Calculations with PBE in Quantum ESPRESSO provided the outward shift of the neighbours, defect formation energy and maximum shift of a host atom of 12 point defects in crystals that contain caesium, which are presented in the following table.

```
crystal     crystal structure                                                                       defect  mean outward shift of neighbours (Å)  defect formation energy (eV)  max. shift of a host atom (Å)
Cs4CdHgTe2               R-3m  Hg-on-Cd antisite, −2% biaxial strain in the (0001) plane, cell of 32 atoms                                  0.00                         -0.58                           0.01
Cs2KScCl6               Fm-3m                                           K-on-Cs antisite, cell of 30 atoms                                 -0.03                          0.48                           0.04
CsSrCl3                  Cmcm                                   Cl vacancy (4-fold site), cell of 29 atoms                                 -0.05                          4.49                           0.06
CsK3Cl4                 Pm-3m                                   Cl vacancy (next to 6 K), cell of 31 atoms                                  0.08                          4.43                           0.08
Cs2AgSbCl6              Fm-3m                                                 Cs vacancy, cell of 29 atoms                                  0.05                          4.01                           0.13
CsMgCl3              P6_3/mmc                                                 Mg vacancy, cell of 29 atoms                                  0.16                          7.75                           0.16
Cs2LiInBr6              Fm-3m                                                 Cs vacancy, cell of 29 atoms                                  0.04                          4.86                           0.23
Cs2NbF6                 P-3m1                                                 Cs vacancy, cell of 26 atoms                                  0.07                          1.09                           0.29
CsH                 CsCl type                                                 Cs vacancy, cell of 31 atoms                                  0.14                          1.95                           0.39
CsCaF3       cubic perovskite                                          Ca-on-Cs antisite, cell of 35 atoms                                  0.00                          1.45                           0.54
CsAlO2                  Fd-3m                                                 Al vacancy, cell of 31 atoms                                  0.25                         12.22                           0.85
CsRbClF                  P4mm                                                  F vacancy, cell of 31 atoms                                  1.17                          5.58                           1.17
```

- The F vacancy in CsRbClF shows the largest maximum shift of a host atom in the set, 1.17 Å, while the smallest maximum shift of a host atom, 0.01 Å, is found for the Hg-on-Cd antisite in Cs4CdHgTe2.
- In the majority of cases, the crystals of larger maximum shift of a host atom are also those of larger outward shift of the neighbours.
- One departure from the trend concerns the Ca-on-Cs antisite in CsCaF3 and the Cl vacancy in CsK3Cl4. With 0.54 Å against 0.08 Å, the Ca-on-Cs antisite in CsCaF3 has the larger maximum shift of a host atom, but its outward shift of the neighbours (0.00 Å) is smaller than that of the Cl vacancy in CsK3Cl4 (0.08 Å).
- The mean maximum shift of a host atom is 0.67 Å for the 3 entries that contain fluorine and 0.22 Å for all other entries.

The defects considered carry no charge. Their energies are stated for atoms exchanged with the pure elements.